This memo covers 8 crystals that contain scandium. Their elastic constant C33, Young's modulus, elastic constant C13 and Poisson's ratio were calculated with MACE using MACE-MPA-0, and the results are tabulated below.

```
crystal            C33 (GPa)  Young's modulus (GPa)  C13 (GPa)  Poisson's ratio
ScAgS2 (I-42d)         53.62                     22       47.4            0.425
ScAlAsN (P3m1)         89.82                     50       62.6            0.402
Sc2AlGaP4 (P3m1)      105.07                     57       51.2            0.358
ScInBi2O6 (R-3)       139.15                    129       35.2            0.264
LaSc2TiO6 (R3)        173.01                    134       93.0            0.334
ScAl2InN4 (I-4)       192.02                    177      132.7            0.310
ScCo5 (P6/mmm)        304.79                    179      116.6            0.323
ScZn2Al3O8 (R-3m)     370.01                    223      105.9            0.293
```

On the whole, crystals with a higher elastic constant C13 also have a higher Young's modulus. This does not hold for every pair. ScAlAsN has the higher elastic constant C13 (62.6 GPa against 35.2 GPa for ScInBi2O6), yet its Young's modulus is lower: 50 GPa against 129 GPa.